Longitudinal speed of sound, Poisson's ratio and density of states near the Fermi level computed for a set of crystals that contain cobalt

Below are calculated longitudinal speed of sound, Poisson's ratio and density of states near the Fermi level for 21 crystals that contain cobalt. The method throughout is PBEsol, and the code is VASP 6.6.1.

| crystal | structure | longitudinal speed of sound (km/s) | Poisson's ratio | DOS within 0.2 eV of the Fermi level (states/eV per atom) |
|---|---|---|---|---|
| MnFe2Co | P3m1 | 7.6 | 0.261 | 1.332 |
| NbCo3 | Cu3Au type | 6.9 | 0.265 | 0.989 |
| TaCo2Ir | P4/mmm | 5.7 | 0.267 | 0.815 |
| Al4CoPtRu2 | P4/mmm | 6.3 | 0.275 | 0.423 |
| CoNiRu2 | Pmmm | 6.6 | 0.279 | 1.249 |
| Ti3Co3Si2Ge | P-62m | 7.2 | 0.279 | 0.745 |
| AlCo | P2_13 | 7.0 | 0.281 | 0.776 |
| NbCo2Ru | P4/mmm | 6.6 | 0.286 | 1.024 |
| CoAs | Pnma | 5.9 | 0.287 | 0.630 |
| CoSi | C2/m | 7.5 | 0.292 | 0.398 |
| ZrCo2 | cubic Laves | 6.2 | 0.297 | 1.224 |
| CoNiPt | I4mm | 5.3 | 0.298 | 1.113 |
| MnCoSb | half-Heusler | 5.2 | 0.309 | 0.531 |
| Co2NiAg | P4/mmm | 5.5 | 0.313 | 1.389 |
| CoAg2Sn2 | P-6m2 | 4.3 | 0.316 | 0.414 |
| TiAlCoAg | P4mm | 5.5 | 0.330 | 0.876 |
| Mn2CoAu | P4/mmm | 4.7 | 0.334 | 0.492 |
| ZnAlCo | half-Heusler | 5.3 | 0.371 | 0.544 |
| CoRuSi | half-Heusler | 6.0 | 0.409 | 0.932 |
| CoSn | CsCl type | 4.0 | 0.439 | 1.004 |
| CoAg2 | fluorite | 3.5 | 0.451 | 1.747 |

- On the whole, the Poisson's ratio goes down as the longitudinal speed of sound goes up. Expect some exceptions.
- For CoSi and TaCo2Ir the rule breaks down. The longitudinal speed of sound is 7.5 km/s for CoSi and 5.7 km/s for TaCo2Ir, while the Poisson's ratio is 0.292 for CoSi and 0.267 for TaCo2Ir, so the Poisson's ratio of CoSi is higher.
- Although CoAs and CoRuSi are close in longitudinal speed of sound (5.9 km/s and 6.0 km/s), they are well apart in Poisson's ratio (0.287 and 0.409).
- Split the table in two: the 4 crystals that contain silver average 4.7 km/s in longitudinal speed of sound, and the rest average 6.1 km/s.

These results do not show whether all the crystals here can be made. Some of them exist only on paper.